### Films that contain silicon: electron affinity, band gap and ionisation energy

Below are the electron affinity, band gap and ionisation energy of 6 films that contain silicon. All values come from PBEsol calculations run in SIESTA.

| crystal | crystal structure | film | electron affinity (eV) | band gap (eV) | ionisation energy (eV) |
|---|---|---|---|---|---|
| SiO2(0001) | P3_221 | 16.3 Å | 4.56 | 3.9 | 8.4 |
| LaNbSi2O8(100) | I-4m2 | 10.3 Å | 4.45 | 2.4 | 6.9 |
| SiC(110) | zinc blende | 12.3 Å, H-capped | 3.37 | 1.7 | 5.0 |
| SiGe3(11-20) | P3m1 | 8.0 Å, H-capped | 3.17 | 1.5 | 4.6 |
| SiGe2Sn(110) | I-42d | 8.2 Å, H-capped | 3.31 | 1.2 | 4.5 |
| SiSn(100) | Pmm2 | 14.7 Å, H-capped | 3.53 | 0.8 | 4.3 |

For the band gap, the range runs from 0.8 eV for SiSn(100) up to 3.9 eV for SiO2(0001). Here the ranking by band gap is identical to the ranking by ionisation energy, without a single exception.